## Films that contain thallium: ionisation energy and band gap

Calculated with LDA in CP2K 2026.2: ionisation energy and band gap for 6 films that contain thallium. All structures had been relaxed with PBEsol before these calculations.

| crystal | crystal structure | film | ionisation energy (eV) | band gap (eV) |
|---|---|---|---|---|
| VTl2CS(11-20) | P-6m2 | 3.5 Å | 3.858 | 0.22 |
| InTlS2(11-20) | R-3m | 5.8 Å | 4.985 | 0.72 |
| InTlTe2(101) | I4/mcm | 8.1 Å | 4.951 | 0.75 |
| Tl2BiSbSe4(010) | C2/m | 4.2 Å | 5.000 | 1.43 |
| KTlCl2(10-10) | P-3m1 | 7.5 Å | 6.341 | 3.53 |
| NaTlGeF6(110) | F-43m | 11.7 Å | 7.857 | 5.07 |

A larger band gap generally goes with a higher ionisation energy here, though not in every case. InTlTe2(101) and InTlS2(11-20) go against this: InTlTe2(101) has the larger band gap (0.75 eV against 0.72 eV) but the lower ionisation energy (4.951 eV against 4.985 eV). Band gap spans from 0.22 eV for VTl2CS(11-20) to 5.07 eV for NaTlGeF6(110).